For 16 crystals that contain magnesium, density, volume per atom and Young's modulus were computed. The method was MACE-MPA-0+D3(BJ), and the program was MACE 0.3.16. The table shows the results. The mean atomic mass follows directly from the formula. It was not calculated.

| crystal | density (g/cm³) | mean atomic mass (u) | volume per atom (Å³) | Young's modulus (GPa) |
|---|---|---|---|---|
| CaMg2I6 (C2/m) | 4.4 | 94.5 | 35.803 | 23 |
| MgZnI2Br2 (Pmm2) | 4.2 | 83.9 | 33.034 | 21 |
| MgZnI4 (P2/m) | 5.1 | 99.5 | 32.498 | 27 |
| MgAsSe3 (R-3) | 4.6 | 67.2 | 24.303 | 37 |
| Mg2BrCl3 (C2/m) | 2.8 | 39.1 | 23.448 | 30 |
| MgAg2GeS4 (Ama2) | 4.2 | 55.1 | 22.010 | 36 |
| MgZnCl4 (P2/m) | 2.9 | 38.6 | 21.878 | 29 |
| Mg2Si (antifluorite) | 2.1 | 25.6 | 20.264 | 88 |
| MgSn5O6 (Pm) | 5.5 | 59.5 | 17.956 | 53 |
| Mg3CdO4 (Amm2) | 3.8 | 31.2 | 13.540 | 80 |
| Mg2Zn5CdO8 (Pm) | 5.1 | 38.5 | 12.571 | 100 |
| Y2MgZrO6 (P2_1/c) | 5.2 | 38.9 | 12.326 | 218 |
| Mg4ZrSnO8 (P2/m) | 4.5 | 31.1 | 11.492 | 201 |
| CaMgO4 (P2_1/c) | 3.1 | 21.4 | 11.295 | 110 |
| MgAl2Ga2CdO8 (Imm2) | 5.1 | 32.7 | 10.603 | 181 |
| SrMgFeH6 (F-43m) | 3.6 | 19.3 | 8.915 | 74 |

Y2MgZrO6 has the highest Young's modulus in the table, 218 GPa. The lowest Young's modulus belongs to MgZnI2Br2, with 21 GPa. Crystals with a larger volume per atom mostly have a lower Young's modulus. Compare Y2MgZrO6 and SrMgFeH6. For Y2MgZrO6, the volume per atom is 12.326 Å³, for SrMgFeH6 it is 8.915 Å³. So the volume per atom of Y2MgZrO6 is larger. But the Young's modulus of Y2MgZrO6, 218 GPa, is higher than that of SrMgFeH6, 74 GPa. A further exception follows. MgAsSe3 has a larger volume per atom than MgZnCl4 (24.303 Å³ against 21.878 Å³). Its Young's modulus is higher (37 GPa against 29 GPa). For the 7 crystals that contain oxygen, the Young's modulus averages 135 GPa. For the remaining crystals it averages 41 GPa.